Listed below are 13 crystals of space group P1 with their band gap, formation energy and mean nearest-neighbour distance. All values were calculated with PBEsol, using VASP.

```
crystal	band gap (eV)	formation energy (eV/atom)	mean nearest-neighbour distance (Å)
Ge2SnPbBi4Te10	0.160	-0.16	2.9514
Al6GaInAs8	1.203	-0.38	2.4639
GaInAu2S6	1.176	-0.29	2.3586
Al6GaBP8	1.215	-0.45	2.2405
Sc2Al2GaInN6	1.967	-1.06	2.0799
Al10GaInP6N6	0.000	-0.63	2.0671
Y2ScAl5N8	1.282	-1.39	2.0417
Si2SnS5O	1.659	-0.81	2.0029
Mg5ZnAl4N8	2.394	-0.97	1.9509
ScAlGa2O6	3.027	-2.61	1.8570
MgZn3Si2Ge2O12	2.868	-2.12	1.7495
Si11GeN16	4.297	-1.17	1.7355
ZrSiGeSnO8	3.238	-2.28	1.7308
```

- As a rule, though with exceptions, a crystal with a larger mean nearest-neighbour distance here has a smaller band gap.
- Al6GaInAs8 and Al10GaInP6N6 are an exception. The mean nearest-neighbour distance of Al6GaInAs8, 2.4639 Å, exceeds that of Al10GaInP6N6, 2.0671 Å, yet the band gap of Al6GaInAs8 is larger: 1.203 eV against 0.000 eV.
- Among the crystals, the 4 that contain silicon average 3.015 eV in band gap. The others average 1.380 eV.

Band gaps calculated with PBEsol are usually smaller than measured ones.